## Crystals that contain phosphorus compared by band gap and Poisson's ratio

For 9 crystals that contain phosphorus, the following table gives the band gap and Poisson's ratio. All values were calculated with PBEsol, using the unnamed code.

```
crystal            band gap (eV)  Poisson's ratio
Al2In4Sb5P (P3m1)          0.000             0.30
Al3GaP4 (Pm)               1.534             0.28
Th2AsP (P4/mmm)            0.000             0.31
AlGaInP3 (Imm2)            1.418             0.27
CuGePS (R3m)               0.000             0.30
Cd2SiSnP4 (I-4)            1.153             0.30
AlPO4 (C222_1)             5.540            −0.18
Th4AsP3 (Im-3m)            0.000             0.31
AlIn4As2P3 (R3m)           0.348             0.29
```

On the whole, the band gap is smaller where the Poisson's ratio is higher, though the tendency is not without exceptions. The tendency has exceptions. One is Al3GaP4, which has a higher Poisson's ratio than AlGaInP3 (0.28 against 0.27) but a band gap of 1.534 eV, larger than the 1.418 eV of AlGaInP3.